A table of crystals with the half-Heusler structure with their minimum optical phonon frequency, longitudinal speed of sound, heat capacity at 300 K and entropy at 298 K

The table lists 18 crystals with the half-Heusler structure with their minimum optical phonon frequency, longitudinal speed of sound, heat capacity at 300 K and entropy at 298 K. All values were calculated with PET-OMAD-S in UPET.

\begin{tabular}{lrrrr}
\hline
crystal & min. optical phonon at Γ (cm⁻¹) & longitudinal speed of sound (km/s) & isobaric heat capacity at 300 K (J/(K·mol of atoms)) & entropy at 298 K (J/(K·mol of atoms)) \\
\hline
PtIrSi & 185.55 & 4.8 & 22.80 & 30 \\
LiMgAs & 243.66 & 5.6 & 22.80 & 27 \\
RuWSi & 207.54 & 5.4 & 22.86 & 28 \\
ScAuSi & 220.05 & 4.8 & 23.14 & 31 \\
PdPtSi & 183.50 & 4.6 & 23.22 & 31 \\
ZrCoAs & 211.89 & 5.8 & 23.23 & 28 \\
ScNiSb & 195.03 & 5.3 & 23.69 & 31 \\
TaRuSb & 155.58 & 4.8 & 23.77 & 34 \\
ZrNiSn & 196.92 & 5.2 & 23.78 & 32 \\
TiPtSn & 184.26 & 4.6 & 23.78 & 34 \\
ScPtSb & 152.36 & 4.4 & 23.93 & 35 \\
TiNiSb & 210.06 & 5.0 & 24.01 & 33 \\
MgNiBi & 157.52 & 3.9 & 24.12 & 36 \\
ScAgSn & 159.30 & 4.3 & 24.29 & 37 \\
MgCuSb & 159.72 & 4.4 & 24.32 & 35 \\
MgCuSn & 160.79 & 4.4 & 24.32 & 35 \\
MgAgSn & 138.30 & 3.7 & 24.47 & 40 \\
MgAuSn & 132.16 & 3.6 & 24.70 & 39 \\
\hline
\end{tabular}

Crystals with a higher heat capacity at 300 K tend to have a higher entropy at 298 K as well. The rule is not strict. ZrCoAs and ScAuSi break the pattern. With 23.23 J/(K·mol of atoms) against 23.14 J/(K·mol of atoms), ZrCoAs has the higher heat capacity at 300 K. Its entropy at 298 K of 28 J/(K·mol of atoms) is lower than the 31 J/(K·mol of atoms) of ScAuSi. The series MgCuSn 24.32 J/(K·mol of atoms), MgAgSn 24.47 J/(K·mol of atoms), MgAuSn 24.70 J/(K·mol of atoms) changes one element at a time, down a single group. The heat capacity at 300 K grows steadily along it.